What follows is a table of 9 films with (11-20) faces together with their mean nearest-neighbour distance and surface energy, each value calculated with rigid-ion Morse in LAMMPS.

```
crystal,crystal structure,film,mean nearest-neighbour distance (Å),surface energy (J/m²)
ScAlO3(11-20),R3c,7.6 Å,1.833,2.14
ZnGeO3(11-20),R-3,10.0 Å,1.837,1.89
MgTiO3(11-20),R3c,5.1 Å,1.880,1.69
CaSnO3(11-20),R-3,11.0 Å,2.052,1.68
Sc2O3(11-20),R3m,5.1 Å,2.027,1.30
MgZnO2(11-20),P3m1,9.8 Å,1.946,1.27
MgO(11-20),P6_3/mmc,5.3 Å,2.005,1.17
CuScO2(11-20),P6_3/mmc,6.4 Å,1.917,1.13
BaSrO2(11-20),R-3m,7.6 Å,2.563,1.01
```

As a broad tendency, the crystals with a larger mean nearest-neighbour distance are the ones with a lower surface energy, though not in every case. A counterexample appears with CaSnO3(11-20) and CuScO2(11-20): with 2.052 Å against 1.917 Å, CaSnO3(11-20) has the larger mean nearest-neighbour distance, and still its surface energy is higher, at 1.68 J/m² compared with 1.13 J/m². Of the crystals in the table, BaSrO2(11-20) has the largest mean nearest-neighbour distance, at 2.563 Å, and ScAlO3(11-20) the smallest mean nearest-neighbour distance, at 1.833 Å.